For 9 crystals that contain lead, the elastic constant C44, elastic constant C12, maximum zone-centre phonon frequency without LO shift and elastic constant C13 are given in the following table. The values were obtained from calculations with MACE-MPA-0+D3(BJ) in MACE 0.3.16.

```
crystal,structure,C44 (GPa),C12 (GPa),"max. phonon at Γ, no LO shift (cm⁻¹)",C13 (GPa)
Sr6SnPbO2,P4/mmm,42.57,26,335,26.56
SiPbCl6,P312,0.88,18,352,2.87
ZnPb3O4,P4mm,9.38,80,479,16.31
CdPb3O4,P4mm,10.04,63,493,18.18
CaPbO3,R-3,47.73,116,544,72.38
MgPbO2,P4mm,6.69,92,556,20.16
LaTaPb2O6,R-3,41.45,102,731,81.19
Zr2SiPbO8,I-4,11.08,255,767,134.55
CaTi3Pb2O9,P4mm,25.72,104,896,74.97
```

A higher maximum zone-centre phonon frequency without LO shift mostly goes with a higher elastic constant C12 in this table, but not in every case. The trend does not hold everywhere. Compared with CaPbO3, LaTaPb2O6 has a higher maximum zone-centre phonon frequency without LO shift (731 cm⁻¹ against 544 cm⁻¹), but its elastic constant C12 is lower (102 GPa against 116 GPa).